For 9 crystals that contain hydrogen we calculated the band gaps with PBE+D3, using CP2K. The results are collected in the table below. Note for newcomers: the mean atomic mass column comes from the chemical formula, not from the calculations.

\begin{tabular}{lrr}
\hline
crystal & mean atomic mass (u) & band gap (eV) \\
\hline
AlH3 (Fd-3m) & 7.5 & 3.2 \\
LiGaH4O4 (P2/m) & 14.5 & 3.2 \\
NaGaH4O4 (P2/m) & 16.1 & 2.9 \\
Ca2HN (P-3m1) & 23.8 & 1.7 \\
SrAlSiH (P3m1) & 35.9 & 0.7 \\
Rb5PH2 (P4/mmm) & 57.5 & 0.3 \\
CaGaSiH (P3m1) & 34.7 & 0.2 \\
Cu4HN (P-43m) & 44.9 & 0.0 \\
CsCdH3 (cubic perovskite) & 49.7 & 0.0 \\
\hline
\end{tabular}

Sorting by band gap and by mean atomic mass gives broadly opposite orders, since crystals with a larger band gap tend to have a lower mean atomic mass. A counterexample: Rb5PH2 (band gap 0.3 eV, mean atomic mass 57.5 u) and Cu4HN (band gap 0.0 eV, mean atomic mass 44.9 u). The band gap of Rb5PH2 is larger, yet its mean atomic mass is higher. These results do not establish that each crystal can be made. Some of them exist only as calculated structures.